Distance to the site's neighbours and change in volume per atom across point defects in crystals that contain selenium

The table below lists the distance to the site's neighbours and change in volume per atom of 13 point defects in crystals that contain selenium, all calculated with r2SCAN in VASP.

| crystal | crystal structure | defect | mean distance to neighbours (Å) | change in volume (%) |
|---|---|---|---|---|
| ZnAlAsSe | R3m | P-doped, cell of 28 atoms | 2.3144 | -0.811 |
| TlCu2Se2 | I4/mmm | 10% S | 2.3220 | -0.939 |
| Ni3Se4 | C2/m | 25% S | 2.3823 | -3.873 |
| Zn6SeS5 | P3m1 | 20% As | 2.4588 | 1.866 |
| Sn4Se3S5 | R3m | 25% Ga | 2.5309 | -4.481 |
| Hg4Se3S | P3m1 | As-doped, cell of 32 atoms | 2.5596 | 0.302 |
| Zn3SeS2 | Cm | 8.33% Sb | 2.5661 | 2.268 |
| Hg8Te7Se | Pmm2 | 6.25% Al | 2.6718 | -0.074 |
| Cu2ZnSnSe4 | I-42m | Na-doped, cell of 32 atoms | 2.7069 | 0.199 |
| Se | Pm-3m | S-doped, cell of 64 atoms | 2.7725 | -0.346 |
| Cd3Hg3TeSe5 | P3m1 | 16.7% In | 2.8420 | 1.123 |
| CdSn2Te2Se | P3m1 | As-doped, cell of 24 atoms | 2.8944 | -1.324 |
| Pb2SeS | R-3m | 25% P, +1.5% biaxial strain in the (0001) plane | 2.9470 | -1.016 |

Sorting by distance to the site's neighbours does not bring the change in volume per atom into any recognisable order here. Change in volume per atom runs from -4.481 % for Sn4Se3S5 with 25% Ga up to 2.268 % for Zn3SeS2 with 8.33% Sb. Taking only the 4 crystals that contain zinc gives a mean change in volume per atom of 0.880 %. The rest of the table gives -1.181 %.